The table below lists 10 crystals of space group I4/mmm with their formation energy and Fermi velocity, all calculated with r2SCAN+rVV10 in the unnamed code.

```
crystal	formation energy (eV/atom)	mean Fermi velocity (×10⁵ m/s)
InCuPd2	-0.455	10.8
NbSi2	-0.445	7.3
InCuAu2	-0.108	14.1
Hf2Cd	-0.098	3.5
CuPt3	-0.092	2.7
InNi2Cu	-0.074	6.9
CuPd3	-0.059	2.5
InAg3	-0.057	13.5
InNi3	-0.032	1.9
CuAg3	0.090	13.1
```

CuAg3 has the highest formation energy in the table at 0.090 eV/atom, and InCuPd2 the lowest formation energy at -0.455 eV/atom. I could not find a consistent link between the Fermi velocity and the formation energy in these data.